Gap between filled and empty levels and defect formation energy for point defects in crystals that contain magnesium

The table below lists 10 point defects in crystals that contain magnesium with their gap between filled and empty levels and defect formation energy. All values were calculated with PBEsol in GPAW 26.7.0.

```
crystal     crystal structure                                                                      defect  gap between filled and empty levels (eV)  defect formation energy (eV)
MgZnAl4O8               F-43m                         O vacancy (next to 3 Al and 1 Zn), cell of 27 atoms                                       2.6                         5.768
Mg3Zn2CdO6                 Cm                                   O vacancy (site 1 of 6), cell of 23 atoms                                       1.0                         4.859
Mg3Zn2O5                 C2/m                                                Zn vacancy, cell of 29 atoms                                       0.0                         4.746
Mg2GeSnO6                  R3                           Ge-on-Mg antisite (site 1 of 2), cell of 40 atoms                                       1.4                         4.727
Mg3ZnSe4                 R-3m                                  Mg vacancy (site 1 of 2), cell of 31 atoms                                       0.0                         3.874
Mg6SiGe2                 Immm                                           Si interstitial, cell of 37 atoms                                       0.0                         1.991
MgPbTeSe                  R3m                                                Te vacancy, cell of 27 atoms                                       0.4                         1.767
MgZnCd2O4                  Pm                                            O interstitial, cell of 33 atoms                                       0.5                         0.999
MgZnCdO3                 P3m1                                         Cd-on-Zn antisite, cell of 24 atoms                                       0.9                         0.986
Mg3ZnO4                  Cmmm  Mg-on-Zn antisite, −1% biaxial strain in the (001) plane, cell of 32 atoms                                       3.6                        -2.805
```

Among these crystals, the O vacancy in MgZnAl4O8 has the highest defect formation energy (5.768 eV) and the Mg-on-Zn antisite in Mg3ZnO4 the lowest (-2.805 eV). Knowing the gap between filled and empty levels of one of these crystals tells you little about its defect formation energy. These are neutral defects. Atoms removed or added are exchanged with the pure elements, and the energies refer to that.